Mean nearest-neighbour distance and surface energy of films that contain zirconium

What this table holds is the mean nearest-neighbour distance and surface energy of 10 films that contain zirconium. None of it is measured: every value comes from PET-MAD-S 1.6 calculations run in UPET 0.3.1.

| crystal | crystal structure | film | mean nearest-neighbour distance (Å) | surface energy (J/m²) |
|---|---|---|---|---|
| Zr3CN2(010) | Immm | 6.9 Å | 2.254 | 1.66 |
| ZrTaN2(010) | C2/m | 7.6 Å | 2.130 | 2.56 |
| ZrTa2(100) | I4/mmm | 5.0 Å | 2.770 | 2.24 |
| ZrTiN(100) | Pmn2_1 | 7.9 Å | 2.056 | 2.45 |
| ZrCuSiAs(100) | P4/nmm | 5.5 Å | 2.507 | 1.83 |
| ZrBeB(11-20) | P-6m2 | 8.5 Å | 2.097 | 2.95 |
| ZrHfO4(110) | I4_1/a | 5.4 Å | 2.049 | 1.92 |
| ZrTi3N4(11-20) | R-3m | 7.7 Å | 2.048 | 2.91 |
| ZrZnN2(11-20) | P3m1 | 9.8 Å | 1.968 | 1.60 |
| ZrTiN2(110) | P4/mmm | 8.9 Å | 2.136 | 1.32 |

Of all the crystals here, the mean nearest-neighbour distance is largest for ZrTa2(100) (2.770 Å) and smallest for ZrZnN2(11-20) (1.968 Å). Sorting by mean nearest-neighbour distance leaves the surface energies scattered, so for this set there is no clear link between them. For ZrTaN2(010) and ZrTiN2(110) the mean nearest-neighbour distance barely differs (2.130 Å, 2.136 Å), whereas the surface energy clearly does (2.56 J/m², 1.32 J/m²).